**Calculated minimum optical phonon frequency and mean nearest-neighbour distance for crystals of space group F-43m that contain molybdenum**

Below are minimum optical phonon frequency and mean nearest-neighbour distance for 11 crystals of space group F-43m that contain molybdenum. All values come from SevenNet-l3i5 calculations run in SevenNet.

<table>
<tr><th>crystal</th><th>min. optical phonon at Γ (cm⁻¹)</th><th>mean nearest-neighbour distance (Å)</th></tr>
<tr><td>CsLiMoO4</td><td>-75.09</td><td>2.0649</td></tr>
<tr><td>TiCo4Mo</td><td>-33.23</td><td>2.4850</td></tr>
<tr><td>MoTeBr</td><td>11.55</td><td>2.7229</td></tr>
<tr><td>TaCo4Mo</td><td>54.46</td><td>2.4887</td></tr>
<tr><td>AlNiWMo</td><td>69.70</td><td>2.6531</td></tr>
<tr><td>HfCo4Mo</td><td>71.38</td><td>2.5168</td></tr>
<tr><td>AlCuWMo</td><td>112.63</td><td>2.6792</td></tr>
<tr><td>CoNi2Mo</td><td>114.28</td><td>2.4983</td></tr>
<tr><td>TaAlWMo</td><td>115.20</td><td>2.7478</td></tr>
<tr><td>TaWMo2</td><td>127.45</td><td>2.7771</td></tr>
<tr><td>TiAlWMo</td><td>134.60</td><td>2.7313</td></tr>
</table>

The minimum optical phonon frequency ranges from -75.09 cm⁻¹ for CsLiMoO4 to 134.60 cm⁻¹ for TiAlWMo. Mean nearest-neighbour distance and minimum optical phonon frequency mostly change together, with larger mean nearest-neighbour distances going along with higher minimum optical phonon frequencies.

Compare MoTeBr and CoNi2Mo. With 2.7229 Å, the mean nearest-neighbour distance of MoTeBr is larger than the 2.4983 Å of CoNi2Mo, yet its minimum optical phonon frequency, 11.55 cm⁻¹, is lower than 114.28 cm⁻¹. With mean nearest-neighbour distances of 2.7229 Å and 2.7478 Å, MoTeBr and TaAlWMo are close in mean nearest-neighbour distance. Their minimum optical phonon frequencies, 11.55 cm⁻¹ and 115.20 cm⁻¹, differ clearly. A mean minimum optical phonon frequency of 111.92 cm⁻¹ holds for the 5 crystals that contain tungsten. The rest average 23.89 cm⁻¹. In the table, a negative phonon frequency stands for an imaginary one. Such a mode shows that the structure is unstable as given.